Point defects in crystals that contain oxygen: maximum gap near the Fermi level and maximum atomic spin moment

This table gathers the maximum gap near the Fermi level and maximum atomic spin moment of 13 point defects in crystals that contain oxygen, all computed at the PBE level with CP2K. Before these calculations, the structures were relaxed with a different method, r2SCAN.

\begin{tabular}{lrrrr}
\hline
crystal & crystal structure & defect & max. gap near the Fermi level (eV) & max. spin moment of an atom (μB) \\
\hline
Na2MoO4 & spinel & V-doped, cell of 28 atoms & 3.806 & 0.28 \\
YScSiO5 & C2 & Cl-doped, cell of 32 atoms & 4.038 & 0.49 \\
LaYTa2O8 & C2 & Ta vacancy (site 1 of 2), cell of 23 atoms & 2.998 & 0.40 \\
CaSeO4 & I4\_1/a & N-doped, cell of 24 atoms & 1.777 & 0.89 \\
ZrHf3O8 & P-42m & Hf vacancy (site 2 of 2), cell of 23 atoms & 2.707 & 0.80 \\
Mg2ZnO3 & P-3m1 & 4.17\% N & 1.472 & 0.69 \\
HfO2 & P4\_2/nmc & N-doped, cell of 24 atoms & 3.120 & 0.69 \\
HfSn3O8 & Pmmm & Ga-doped, cell of 24 atoms & 1.736 & 0.14 \\
TiSiO4 & C2/m & Ti vacancy, cell of 35 atoms & 2.423 & 0.00 \\
KNbO3 & Amm2 & Nb vacancy, cell of 29 atoms & 1.495 & 0.34 \\
Na3VO4 & I-42m & Ti-doped, cell of 32 atoms & 3.741 & 0.27 \\
MgO & rock salt & close pair of N dopants, cell of 32 atoms & 3.174 & 0.86 \\
SiGe3O8 & C2 & In-doped, cell of 24 atoms & 3.401 & 0.33 \\
\hline
\end{tabular}

The maximum atomic spin moment does not appear to follow the maximum gap near the Fermi level in any recognisable way here. Separating out the 3 crystals that contain silicon gives an average maximum atomic spin moment of 0.27 μB for this group and 0.54 μB for all others. Among these crystals, N-doped CaSeO4 has the largest maximum atomic spin moment, at 0.89 μB, and the Ti vacancy in TiSiO4 the smallest, at 0.00 μB.